Table of defect formation energy and gap between filled and empty levels for point defects in crystals that contain lithium

This table contains defect formation energy and gap between filled and empty levels of 18 point defects in crystals that contain lithium, computed at the PBEsol level with Quantum ESPRESSO.

<table>
<tr><th>crystal</th><th>crystal structure</th><th>defect</th><th>defect formation energy (eV)</th><th>gap between filled and empty levels (eV)</th></tr>
<tr><td>NaLiTa2O6</td><td>R3</td><td>Ta vacancy (site 1 of 2), cell of 39 atoms</td><td>17.60</td><td>0.75</td></tr>
<tr><td>Li2Si2O5</td><td>Ccc2</td><td>O vacancy (3-fold site), cell of 35 atoms</td><td>5.74</td><td>4.90</td></tr>
<tr><td>LiGaSiO4</td><td>C2/m</td><td>Li vacancy, cell of 27 atoms</td><td>5.22</td><td>0.00</td></tr>
<tr><td>Li3AlGa2O6</td><td>C2/m</td><td>Li vacancy (site 2 of 2), cell of 35 atoms</td><td>4.94</td><td>0.00</td></tr>
<tr><td>Li4AgF5</td><td>C2/m</td><td>Li vacancy (6-fold site), cell of 29 atoms</td><td>4.87</td><td>0.00</td></tr>
<tr><td>CaLiN</td><td>Pnma</td><td>Ca vacancy, cell of 23 atoms</td><td>4.40</td><td>0.00</td></tr>
<tr><td>Li3VCo2O6</td><td>C2/m</td><td>O vacancy (next to 1 Co, 3 Li and 2 V), cell of 23 atoms</td><td>4.38</td><td>0.02</td></tr>
<tr><td>LiTa2AgO6</td><td>R3</td><td>Ag-on-Li antisite, cell of 40 atoms</td><td>3.74</td><td>1.92</td></tr>
<tr><td>Li2TaNbO6</td><td>R3</td><td>Nb-on-Li antisite (site 2 of 2), cell of 40 atoms</td><td>2.80</td><td>0.35</td></tr>
<tr><td>LiO</td><td>P6_3/mmc</td><td>Li interstitial, cell of 33 atoms</td><td>2.37</td><td>0.86</td></tr>
<tr><td>Li4Zn4As3P</td><td>P-43m</td><td>Zn vacancy, cell of 23 atoms</td><td>1.98</td><td>0.00</td></tr>
<tr><td>LiSbSe2</td><td>R-3m</td><td>Se vacancy, cell of 27 atoms</td><td>1.76</td><td>0.67</td></tr>
<tr><td>Na2LiN3O6</td><td>Imm2</td><td>N vacancy (2-fold site), cell of 23 atoms</td><td>1.50</td><td>0.34</td></tr>
<tr><td>LiAg3O2</td><td>Ibam</td><td>Ag vacancy (4-fold site), cell of 23 atoms</td><td>1.09</td><td>0.00</td></tr>
<tr><td>Li6SbAs</td><td>R-3m</td><td>Li vacancy (next to 1 As, 4 Li and 3 Sb), cell of 31 atoms</td><td>0.93</td><td>0.00</td></tr>
<tr><td>NaLiAsPN4</td><td>I-4</td><td>O interstitial, cell of 33 atoms</td><td>0.76</td><td>2.65</td></tr>
<tr><td>Li2Cu2TeSe</td><td>P4mm</td><td>Te-on-Se antisite, cell of 24 atoms</td><td>0.47</td><td>0.52</td></tr>
<tr><td>Li8P2BrCl</td><td>P2/m</td><td>Cl-on-P antisite (site 2 of 2), cell of 24 atoms</td><td>−0.06</td><td>0.00</td></tr>
</table>

The gap between filled and empty levels and the defect formation energy do not appear to be related in any clear way here. All defects are taken as neutral. Their energies refer to atoms exchanged with the pure elements.